## Computed formation energy, mean nearest-neighbour distance and density of crystals of space group P3m1

We calculated formation energy, mean nearest-neighbour distance and density for 18 crystals of space group P3m1. The method was LDA, and the program was GPAW. The mean atomic mass is not a result of the calculations. It follows from the formula. Calculations with LDA usually underestimate volumes slightly. As a result, they overestimate densities slightly.

| crystal | formation energy (eV/atom) | mean nearest-neighbour distance (Å) | mean atomic mass (u) | density (g/cm³) |
|---|---|---|---|---|
| SiGe5C2 | 1.042 | 2.151 | 52 | 4.88 |
| SiSnPb2 | 0.344 | 2.707 | 140 | 7.21 |
| Si3Ge2C | 0.337 | 2.136 | 40 | 3.92 |
| CuBSe2 | 0.085 | 2.094 | 58 | 5.82 |
| Ge3Sn | 0.050 | 2.501 | 84 | 5.61 |
| Si5Ge | 0.009 | 2.346 | 36 | 2.93 |
| AlCuAg | -0.038 | 2.567 | 66 | 7.79 |
| AlGaBAs3 | -0.070 | 2.249 | 55 | 4.77 |
| NaBSe2 | -0.127 | 2.159 | 48 | 4.00 |
| Hg2TeSe | -0.171 | 2.671 | 152 | 8.24 |
| Hg3TeS2 | -0.209 | 2.559 | 132 | 8.02 |
| VSn4SeS9 | -0.556 | 2.518 | 60 | 4.75 |
| In4SeS3 | -0.574 | 2.524 | 79 | 5.15 |
| BeSnS2 | -0.661 | 2.243 | 48 | 3.83 |
| CdZnS2 | -0.769 | 2.356 | 60 | 4.78 |
| MgZn3S4 | -1.049 | 2.302 | 44 | 3.75 |
| Hf2NbMoN4 | -1.389 | 2.208 | 75 | 11.67 |
| ReWMoO9 | -2.289 | 1.849 | 51 | 6.47 |

SiSnPb2 has the largest mean nearest-neighbour distance in the table, at 2.707 Å. ReWMoO9 has the smallest, at 1.849 Å. Sorting by the mean nearest-neighbour distance roughly sorts the crystals by the mean atomic mass as well, in the same direction. Si5Ge and CuBSe2 go against the tendency. The mean nearest-neighbour distance is larger for Si5Ge, at 2.346 Å against 2.094 Å. Its mean atomic mass is still lower, at 36 u against 58 u. The mean nearest-neighbour distance hardly separates AlCuAg (2.567 Å) from Hg3TeS2 (2.559 Å). The mean atomic mass does, at 66 u and 132 u.